Comparison of mean nearest-neighbour distance, density and electronic permittivity across crystals that contain gallium

Each row gives the calculated mean nearest-neighbour distance, density and electronic permittivity for one of 8 crystals that contain gallium. The calculations used PBE, run in VASP.

| crystal | structure | mean nearest-neighbour distance (Å) | density (g/cm³) | electronic relative permittivity |
|---|---|---|---|---|
| Al5GaP6 | P3m1 | 2.383 | 2.590 | 8.5 |
| Al3GaP4 | P-43m | 2.383 | 2.731 | 8.7 |
| GaAlP2 | P-4m2 | 2.382 | 3.156 | 9.3 |
| Al3GaS6 | R3 | 2.395 | 3.199 | 8.0 |
| Al2Ga3P5 | I-4m2 | 2.382 | 3.328 | 9.6 |
| AlGa2P3 | I-4m2 | 2.382 | 3.439 | 9.7 |
| GaTlF4 | I-4m2 | 2.000 | 5.130 | 2.5 |
| GaInB2N4 | Pm | 1.679 | 5.779 | 6.3 |

A larger mean nearest-neighbour distance generally goes with a lower density. Compare Al3GaS6 and Al5GaP6. The mean nearest-neighbour distance is larger for Al3GaS6 (2.395 Å) than for Al5GaP6 (2.383 Å), while the density is higher for Al3GaS6 (3.199 g/cm³) than for Al5GaP6 (2.590 g/cm³).